Table of lattice parameter a, maximum zone-centre phonon frequency without LO shift and minimum optical phonon frequency for a set of crystals of space group F-43m that contain oxygen

Using SevenNet 0.13.0 with SevenNet-0, we computed the lattice parameter a, maximum zone-centre phonon frequency without LO shift and minimum optical phonon frequency for a set of 11 crystals of space group F-43m that contain oxygen, listed in the table that follows.

| crystal | a (Å) | max. phonon at Γ, no LO shift (cm⁻¹) | min. optical phonon at Γ (cm⁻¹) |
|---|---|---|---|
| LaScTiSnO6 | 8.0250 | 817.03 | −223 |
| CaZrHfPbO6 | 8.3168 | 838.53 | −200 |
| LiLaTiNbO6 | 7.9419 | 764.89 | −200 |
| HfRuSnPbO6 | 8.1097 | 779.92 | −195 |
| CsLaTiNbO6 | 8.1340 | 674.14 | −172 |
| ZrSiO4 | 8.3193 | 1043.55 | 51 |
| MgZnIn4O8 | 9.0586 | 560.26 | 71 |
| MgZnGa4O8 | 8.4578 | 658.41 | 116 |
| Sc4ZnCdO8 | 8.9662 | 627.83 | 120 |
| Mg4SiSnO8 | 8.4347 | 746.07 | 152 |
| MgZnAl4O8 | 8.1724 | 729.38 | 189 |

The lattice parameter a and the minimum optical phonon frequency follow each other fairly well. A larger lattice parameter a usually means a higher minimum optical phonon frequency. An exception to this trend shows up with MgZnIn4O8 and MgZnAl4O8. Although MgZnIn4O8 has the larger lattice parameter a of the two (9.0586 Å against 8.1724 Å), its minimum optical phonon frequency is lower, at 71 cm⁻¹ against 189 cm⁻¹. A word on reading the phonon frequencies below: any negative entry is really an imaginary frequency, and it shows that the structure is not stable in this form.